### Films with (100) faces: minimum direct gap, mean nearest-neighbour distance and ionisation energy

Below, 7 films with (100) faces are compared by their minimum direct gap, mean nearest-neighbour distance and ionisation energy. Every entry is a calculated result, obtained with PBE+D3 in CP2K.

```
crystal       crystal structure    film  minimum direct gap (eV)  mean nearest-neighbour distance (Å)  ionisation energy (eV)
Si2Ge3C(100)               Imm2   3.6 Å                    0.246                                2.121                   4.777
LaCuSeO(100)             P4/nmm   6.1 Å                    1.017                                2.349                   3.278
SnO2(100)                rutile   9.5 Å                    1.150                                2.070                   8.158
Bi2SO2(100)              I4/mmm   7.6 Å                    1.676                                2.331                   5.067
BAsO4(100)                  I-4   4.5 Å                    2.709                                1.504                   6.254
AlNO4(100)                  I-4   4.6 Å                    3.200                                1.412                   7.630
Al2O3(100)                 C2/m  11.6 Å                    4.548                                1.795                   6.930
```

The mean nearest-neighbour distance ranges from 1.412 Å for AlNO4(100) to 2.349 Å for LaCuSeO(100). The minimum direct gap and the mean nearest-neighbour distance tend to move in opposite directions. The tendency does not hold for LaCuSeO(100) and Si2Ge3C(100): LaCuSeO(100) has the larger minimum direct gap, 1.017 eV against 0.246 eV, but a larger mean nearest-neighbour distance, 2.349 Å against 2.121 Å.